Computed values for films that contain nickel: work function and density of states near the Fermi level

Below are the work function and density of states near the Fermi level of 8 films that contain nickel. None of these numbers comes from experiment. They were all calculated in Quantum ESPRESSO 7.5 at the PBE+D2 level. All structures had already been relaxed with PBEsol. The calculations here used those structures.

| crystal | crystal structure | film | work function (eV) | DOS within 0.2 eV of the Fermi level (states/eV per atom) |
|---|---|---|---|---|
| NiSi(100) | Pnma | 10.2 Å | 4.825 | 0.4 |
| Ni3TeSe2(11-20) | – | 10 Å, Te at the surface | 4.518 | 0.5 |
| NiTe(10-10) | – | 14 Å, Te at the surface | 4.597 | 0.6 |
| Ni4Te3Se(10-10) | – | 14 Å, Se at the surface | 4.991 | 0.6 |
| GaNi3(111) | Cu3Au type | 8.1 Å | 4.802 | 1.0 |
| NiSe(11-20) | – | 10 Å, Se at the surface | 4.928 | 0.5 |
| Mn3Ni3Sn2(0001) | – | 8 Å, Ni at the surface | 4.583 | 0.8 |
| Al4Ni(110) | I4/m | 17.3 Å | 4.362 | 0.5 |

Now compare density of states near the Fermi level and work function. In this table there is no clear relation between them.